# Computed substitution energy and distance to the site's neighbours for a set of mercury-doped crystals

The substitution energy and distance to the site's neighbours in this table belong to 8 mercury-doped crystals and result from calculations with r2SCAN in VASP.

| crystal | crystal structure | defect | substitution energy (eV) | mean distance to neighbours (Å) |
|---|---|---|---|---|
| Al5Co2 | P6_3/mmc | Hg-doped, cell of 28 atoms | 2.53 | 2.65 |
| CdSe | zinc blende | Hg-doped, cell of 32 atoms | 1.05 | 2.68 |
| Li8AlGa3Rh4 | P-43m | Hg-doped, cell of 32 atoms | 1.03 | 2.69 |
| Al2Ru | Fddd | Hg-doped, cell of 24 atoms | 2.96 | 2.72 |
| K2NaGaAs2 | C2/c | Hg-doped, cell of 24 atoms | 1.57 | 2.75 |
| Al2In3Sb3As2 | R3m | Hg-doped, cell of 30 atoms | 0.80 | 2.77 |
| Al6InSb7 | R3m | Hg-doped, cell of 56 atoms | 0.90 | 2.77 |
| Cu3PTe4 | I-42m | Hg-doped, cell of 32 atoms | 0.38 | 2.83 |

Of all entries, Hg-doped Al2Ru shows the highest substitution energy (2.96 eV) and Hg-doped Cu3PTe4 the lowest (0.38 eV). In general, a higher substitution energy goes with a smaller distance to the site's neighbours in this table. Compare Hg-doped Al2Ru and Hg-doped CdSe: the substitution energy is 2.96 eV for Hg-doped Al2Ru and 1.05 eV for Hg-doped CdSe, while the distance to the site's neighbours is 2.72 Å and 2.68 Å. So Hg-doped Al2Ru has the higher substitution energy but a larger distance to the site's neighbours. Compare Hg-doped K2NaGaAs2 and Hg-doped Li8AlGa3Rh4 as well. Of the two, Hg-doped K2NaGaAs2 shows the higher substitution energy, 1.57 eV against 1.03 eV, and still its distance to the site's neighbours of 2.75 Å is larger than the 2.69 Å of Hg-doped Li8AlGa3Rh4.